The table below lists the maximum atomic spin moment and gap between filled and empty levels of 6 point defects in crystals that contain tellurium. All values were calculated with HSE06 in the unnamed code. All calculations used structures that had been relaxed beforehand with r2SCAN.

```
crystal  crystal structure                               defect  max. spin moment of an atom (μB)  gap between filled and empty levels (eV)
GeTe                   R3m            V-doped, cell of 32 atoms                               2.8                                      0.86
Zn3TeO6                 R3                             8.33% Fe                               3.5                                      0.41
PbTe             rock salt            V-doped, cell of 32 atoms                               2.8                                      1.33
CdTe                P3_121           Mn-doped, cell of 24 atoms                               4.6                                      0.89
In2SnTe              I-42d  In-on-Sn antisite, cell of 32 atoms                               0.1                                      0.00
BeTeO4                 I-4         Te vacancy, cell of 29 atoms                               0.3                                      3.18
```

The gap between filled and empty levels ranges from 0.00 eV for the In-on-Sn antisite in In2SnTe to 3.18 eV for the Te vacancy in BeTeO4. The maximum atomic spin moment does not follow the gap between filled and empty levels in any clear way across this set.